### Calculated formation energy, density and mean nearest-neighbour distance of crystals that contain rhenium

For this exercise, 8 crystals that contain rhenium were calculated with PBE+D3(BJ) in VASP 6.6.1, and the table gives their formation energy, density and mean nearest-neighbour distance. The mean atomic mass is taken from the formula, not computed in the calculations.

| crystal | formation energy (eV/atom) | density (g/cm³) | mean atomic mass (u) | mean nearest-neighbour distance (Å) |
|---|---|---|---|---|
| ReWSe4 (Pm) | -0.38 | 9.37 | 114 | 2.5251 |
| TaRe3Te2S6 (P-6m2) | -0.43 | 8.65 | 99 | 2.4915 |
| Re3Se4Cl (P-1) | -0.45 | 8.66 | 114 | 2.4834 |
| Nb2Re2Se3S5 (P3m1) | -0.67 | 7.07 | 80 | 2.4566 |
| Re2SeS3 (P3m1) | -0.31 | 8.71 | 91 | 2.4147 |
| Ta2ReWS8 (Pmm2) | -1.03 | 7.66 | 82 | 2.4122 |
| ReWS4 (Cm) | -0.66 | 8.02 | 83 | 2.3907 |
| ReMoS4 (Pmmn) | -0.71 | 6.67 | 68 | 2.3863 |

In this set, no crystal has a formation energy above that of Re2SeS3 (-0.31 eV/atom), and none has one below that of Ta2ReWS8 (-1.03 eV/atom). Crystals with a higher formation energy mostly have a higher density as well. Check TaRe3Te2S6 and Re3Se4Cl for yourself. TaRe3Te2S6 has the higher formation energy (-0.43 eV/atom, against -0.45 eV/atom for Re3Se4Cl), yet its density (8.65 g/cm³) is lower than that of Re3Se4Cl (8.66 g/cm³).